**Results for crystals of space group P4/mmm: density, formation energy and mean nearest-neighbour distance**

The following table summarises density, formation energy and mean nearest-neighbour distance for 11 crystals of space group P4/mmm. The values were computed in VASP at the PBEsol level. The mean atomic mass follows directly from the formula of each crystal and is not a calculated result.

| crystal | mean atomic mass (u) | density (g/cm³) | formation energy (eV/atom) | mean nearest-neighbour distance (Å) |
|---|---|---|---|---|
| Ba2SrHf3O9 | 69.45 | 8.16 | -3.485 | 2.231 |
| Ba3Zr2NbO9 | 55.42 | 6.46 | -3.273 | 2.231 |
| TcWO6 | 47.10 | 5.87 | -1.833 | 1.869 |
| HfRuPb2O6 | 79.00 | 10.12 | -1.811 | 2.156 |
| TaNbCN | 74.97 | 11.60 | -0.928 | 2.204 |
| BaSn2PbS6 | 77.43 | 5.21 | -0.566 | 2.683 |
| ZnRu2Si | 73.90 | 9.62 | -0.377 | 2.517 |
| Ta4Co4NiRu | 111.93 | 13.74 | -0.149 | 2.576 |
| VNiPt | 101.57 | 11.60 | 0.234 | 2.386 |
| HgSiSb2 | 118.05 | 8.34 | 0.243 | 3.033 |
| Hf2Fe4SnC | 88.89 | 11.63 | 0.300 | 2.515 |

Values of the mean nearest-neighbour distance range from 1.869 Å for TcWO6 to 3.033 Å for HgSiSb2. A larger mean nearest-neighbour distance mostly goes with a higher formation energy.

An exception is seen for BaSn2PbS6 and VNiPt: BaSn2PbS6 has the larger mean nearest-neighbour distance of the two (2.683 Å against 2.386 Å), yet its formation energy is lower (-0.566 eV/atom against 0.234 eV/atom). For Ba2SrHf3O9, a larger mean nearest-neighbour distance is obtained than for HfRuPb2O6 (2.231 Å against 2.156 Å). Even so, the formation energy of Ba2SrHf3O9 (-3.485 eV/atom) is lower than that of HfRuPb2O6 (-1.811 eV/atom), so this pair runs counter to the tendency as well. Nearly equal values of the mean nearest-neighbour distance are found for Ba2SrHf3O9 and TaNbCN (2.231 Å, 2.204 Å), but the formation energy is clearly different (-3.485 eV/atom against -0.928 eV/atom).